# Surface energy and work function of films that contain zirconium: calculated values

For 8 films that contain zirconium, the surface energy and work function were calculated with PBE using VASP 6.6.1, and the values are given below.

| crystal | crystal structure | film | surface energy (J/m²) | work function (eV) |
|---|---|---|---|---|
| Zr2HfN3(010) | Pmmn | 9.2 Å | 1.4 | 2.152 |
| ZrHfNbN3(010) | Imm2 | 9.0 Å | 1.4 | 2.456 |
| Zr2NbN3(010) | Immm | 9.1 Å | 1.3 | 2.475 |
| Zr2NiP(010) | P2_1/m | 3.6 Å | 2.0 | 3.499 |
| ZrRuN2(11-20) | R-3m | 9.9 Å | 2.7 | 4.006 |
| ZrOs(110) | CsCl type | 7.0 Å | 2.4 | 4.405 |
| LuZrAu4(100) | C2/m | 8.9 Å | 1.3 | 4.843 |
| ZrHf3O8(010) | Cmmm | 3.5 Å | 1.9 | 5.810 |

No clear relation between the surface energy and the work function is seen in this table.